## Crystals of three elements and their calculated density and formation energy

For 10 crystals of three elements, the density and formation energy given in the table were obtained from optB88-vdW calculations performed with VASP.

| crystal | structure | density (g/cm³) | formation energy (eV/atom) |
|---|---|---|---|
| CaAl2Ge2 | P-3m1 | 3.7 | -0.491 |
| MgTiO3 | R3c | 3.9 | -3.285 |
| Ga2SeS | P-6m2 | 4.4 | -0.671 |
| MoSi2C3 | P3m1 | 4.6 | 0.061 |
| LiAl2Pd | Heusler | 4.9 | -0.648 |
| In3SbP2 | Imm2 | 5.0 | -0.152 |
| In3SbAs2 | Imm2 | 5.4 | -0.156 |
| SrZnO2 | Cmcm | 5.5 | -2.385 |
| Ba3Sn2O7 | I4/mmm | 6.7 | -2.609 |
| PdIrGe2 | Pmc2_1 | 11.2 | -0.382 |

The highest density in the table is found for PdIrGe2, at 11.2 g/cm³, and the lowest for CaAl2Ge2, at 3.7 g/cm³. The data do not reveal a clear dependence of the density on the formation energy.